**A table of elastic constant C12, volume per atom, elastic constant C13 and Poisson's ratio for crystals of space group P-6m2**

This table collects calculated elastic constant C12, volume per atom, elastic constant C13 and Poisson's ratio for 9 crystals of space group P-6m2, obtained with PBE in the unnamed code.

```json
[
  {"crystal": "ScAlBi2O6", "C12 (GPa)": 125.40, "volume per atom (Å³)": 14.087, "C13 (GPa)": 118.90, "Poisson's ratio": 0.3562},
  {"crystal": "LuGaIn2O6", "C12 (GPa)": 147.86, "volume per atom (Å³)": 13.253, "C13 (GPa)": 93.53, "Poisson's ratio": 0.3408},
  {"crystal": "InCu2Sb", "C12 (GPa)": 72.38, "volume per atom (Å³)": 19.359, "C13 (GPa)": 47.57, "Poisson's ratio": 0.3242},
  {"crystal": "Mg2TeSe", "C12 (GPa)": 39.67, "volume per atom (Å³)": 23.842, "C13 (GPa)": 26.57, "Poisson's ratio": 0.3052},
  {"crystal": "TiWSi2", "C12 (GPa)": 110.09, "volume per atom (Å³)": 14.996, "C13 (GPa)": 147.79, "Poisson's ratio": 0.2926},
  {"crystal": "RhRu3", "C12 (GPa)": 180.02, "volume per atom (Å³)": 13.845, "C13 (GPa)": 162.70, "Poisson's ratio": 0.2630},
  {"crystal": "Nb3CN2", "C12 (GPa)": 195.84, "volume per atom (Å³)": 11.137, "C13 (GPa)": 118.48, "Poisson's ratio": 0.2449},
  {"crystal": "SiGe", "C12 (GPa)": 39.35, "volume per atom (Å³)": 21.994, "C13 (GPa)": 24.12, "Poisson's ratio": 0.2032},
  {"crystal": "SiC", "C12 (GPa)": 83.04, "volume per atom (Å³)": 11.079, "C13 (GPa)": 29.91, "Poisson's ratio": 0.1770}
]
```

RhRu3 has the highest elastic constant C13 in the table, 162.70 GPa, and SiGe has the lowest, 24.12 GPa. Crystals with a higher elastic constant C13 mostly have a higher elastic constant C12 as well. TiWSi2 goes against this tendency: its elastic constant C13 is higher than that of LuGaIn2O6 (147.79 GPa against 93.53 GPa), yet its elastic constant C12 is lower (110.09 GPa against 147.86 GPa). A similar elastic constant C13 does not mean a similar elastic constant C12 here: ScAlBi2O6 and Nb3CN2 have 118.90 GPa and 118.48 GPa, but 125.40 GPa and 195.84 GPa.